For 9 crystals that contain silicon, I ran N12 calculations in VASP and collected the formation energy and mean nearest-neighbour distance in the table below. The mean atomic mass is given by the composition, so it does not come out of the calculations.

```
crystal             mean atomic mass (u)  formation energy (eV/atom)  mean nearest-neighbour distance (Å)
Hf2Co4Si3Ge (Amm2)                  75.0                     -0.9237                                 2.34
CoSi (P2_13)                        43.5                     -0.8683                                 2.31
HfCo2SiGe (Cmcm)                    79.4                     -0.8344                                 2.35
Hf2Co4SiGe3 (Amm2)                  83.9                     -0.7453                                 2.36
Co3PdSi3Ge (R3)                     55.0                     -0.6624                                 2.34
AlAgSiS4 (I-4)                      41.6                     -0.6543                                 2.19
Zn2Si2As3P (C2)                     55.3                     -0.1968                                 2.31
Hf2NbSiC4 (P3m1)                    65.8                      0.0260                                 2.01
Zr2NbSiC4 (P3m1)                    43.9                      0.0801                                 2.01
```

The formation energy and the mean nearest-neighbour distance tend to move in opposite directions in this table. An exception to this is Hf2Co4SiGe3 compared with Hf2Co4Si3Ge. Its formation energy is higher (-0.7453 eV/atom against -0.9237 eV/atom), and still its mean nearest-neighbour distance (2.36 Å) is larger than that of Hf2Co4Si3Ge (2.34 Å). A further exception is Co3PdSi3Ge compared with CoSi. Its formation energy is higher (-0.6624 eV/atom vs. -0.8683 eV/atom), while its mean nearest-neighbour distance is larger (2.34 Å vs. 2.31 Å). Split the table into the 5 crystals that contain cobalt and the others: the mean formation energy is -0.8068 eV/atom for the first group and -0.1862 eV/atom for the second. Zr2NbSiC4 has the highest formation energy in the table at 0.0801 eV/atom, and Hf2Co4Si3Ge the lowest formation energy at -0.9237 eV/atom.